### Summary of density and mean nearest-neighbour distance across crystals of three elements

The table lists density and mean nearest-neighbour distance for 9 crystals of three elements, calculated with PET-OMAD-S in UPET 0.3.1. The atomic mass column is taken from the formula and was not calculated.

| crystal | structure | density (g/cm³) | mean atomic mass (u) | mean nearest-neighbour distance (Å) |
|---|---|---|---|---|
| HfTa5C6 | P-3m1 | 14.373 | 96.3 | 2.226 |
| LiCuPd2 | Heusler | 9.138 | 70.8 | 2.557 |
| Ag5AsBr2 | R-3m | 7.287 | 96.8 | 2.697 |
| Ag3SBr | R32 | 6.629 | 87.1 | 2.527 |
| Zn2CdO3 | Imm2 | 6.167 | 48.5 | 2.003 |
| Ge2TeS | Cm | 5.490 | 76.2 | 2.589 |
| Ti2PBr | P-6m2 | 5.270 | 51.7 | 2.507 |
| Al2Ga3Sb5 | Cm | 5.034 | 87.2 | 2.649 |
| MgZn2O3 | Cm | 4.745 | 33.8 | 1.969 |

- Where the mean nearest-neighbour distance is larger, the mean atomic mass is higher in most cases.
- Not every pair follows this. For LiCuPd2 the mean nearest-neighbour distance is 2.557 Å, for HfTa5C6 it is 2.226 Å, yet the mean atomic mass of LiCuPd2, at 70.8 u, is lower than the 96.3 u of HfTa5C6.
- The mean nearest-neighbour distance is largest for Ag5AsBr2 and smallest for MgZn2O3, at 2.697 Å and 1.969 Å.
- The mean nearest-neighbour distance of Ag3SBr is 2.527 Å, that of Ti2PBr is 2.507 Å, nearly the same. The mean atomic mass is 87.1 u for Ag3SBr but 51.7 u for Ti2PBr.